Defect formation energy, maximum gap near the Fermi level and maximum shift of a host atom of point defects in crystals that contain antimony: Calculated Values

This table covers 13 point defects in crystals that contain antimony. Their defect formation energy, maximum gap near the Fermi level and maximum shift of a host atom come from PBEsol calculations run in VASP.

| crystal | crystal structure | defect | defect formation energy (eV) | max. gap near the Fermi level (eV) | max. shift of a host atom (Å) |
|---|---|---|---|---|---|
| Al2SbAs | P3m1 | As interstitial, cell of 37 atoms | 1.787 | 0.282 | 1.40 |
| GaSb3Te2Se4 | – | Sb vacancy (site 2 of 3), sheet, cell of 19 atoms | 1.347 | 0.440 | 0.80 |
| AgSbS2 | C2/c | Ag-on-S antisite (next to 2 Ag and 1 Sb), cell of 32 atoms | 2.157 | 0.575 | 0.76 |
| BSbO4 | I-4 | Li interstitial, cell of 25 atoms | -2.756 | 1.591 | 0.71 |
| Cs2LiSbCl6 | P4/mmm | H interstitial, cell of 31 atoms | 0.719 | 1.294 | 0.42 |
| GaB2Sb2As | Imm2 | Ga-on-B antisite, cell of 30 atoms | -0.355 | 0.400 | 0.30 |
| Ga3SbP2 | I-4m2 | Sb-on-P antisite, cell of 30 atoms | 0.621 | 0.509 | 0.25 |
| ZnSb2O4 | P4_2/mbc | O vacancy (next to 2 Sb and 1 Zn), cell of 27 atoms | 3.524 | 1.129 | 0.24 |
| Al3SbAsP | Cm | P-on-Sb antisite, cell of 36 atoms | -0.820 | 0.891 | 0.22 |
| Sb4Te5Se | – | Te vacancy (site 2 of 3), sheet, cell of 19 atoms | 1.212 | 0.254 | 0.21 |
| BiSbO4 | Cmmm | O vacancy (3-fold site), cell of 23 atoms | 1.896 | 1.005 | 0.17 |
| Al2InSb3 | I-4m2 | In-on-Al antisite, cell of 30 atoms | 0.080 | 0.742 | 0.12 |
| Sb2TeSe2 | – | Se vacancy, sheet, cell of 34 atoms | 1.363 | 0.413 | 0.10 |

The highest defect formation energy in the table belongs to the O vacancy in ZnSb2O4, at 3.524 eV, and the lowest to the Li interstitial in BSbO4, at -2.756 eV. The defect formation energy does not follow the maximum gap near the Fermi level in any clear way here. The energies describe neutral defects, with atoms exchanged with the pure elements.